Table of density of states near the Fermi level and maximum atomic spin moment for niobium-doped crystals

Calculations with r2SCAN in VASP gave the density of states near the Fermi level and maximum atomic spin moment of 8 niobium-doped crystals, which are collected in the table below.

```
crystal,crystal structure,defect,DOS within 0.4 eV of the Fermi level (states/eV per atom),max. spin moment of an atom (μB)
Ni,fcc,"Nb-doped, cell of 27 atoms",1.1,0.81
FeNi3,Cu3Au type,"Nb-doped, cell of 32 atoms",0.6,3.26
Co3W,P6_3/mmc,"Nb-doped, cell of 24 atoms",0.6,0.67
CrC,rock salt,"Nb-doped, cell of 32 atoms",0.4,2.24
CrCo2Si,Heusler,"Nb-doped, cell of 32 atoms",0.4,2.33
VO2,Pnma,"Nb-doped, cell of 24 atoms",0.4,1.37
Sr2AlMoO6,Fm-3m,"Nb-doped, cell of 40 atoms",0.2,0.85
Mg2VO4,spinel,"Nb-doped, cell of 28 atoms",0.2,1.30
```

The maximum atomic spin moment ranged from 0.67 μB for Nb-doped Co3W to 3.26 μB for Nb-doped FeNi3. Knowing the density of states near the Fermi level of a crystal in this table gave little indication of its maximum atomic spin moment.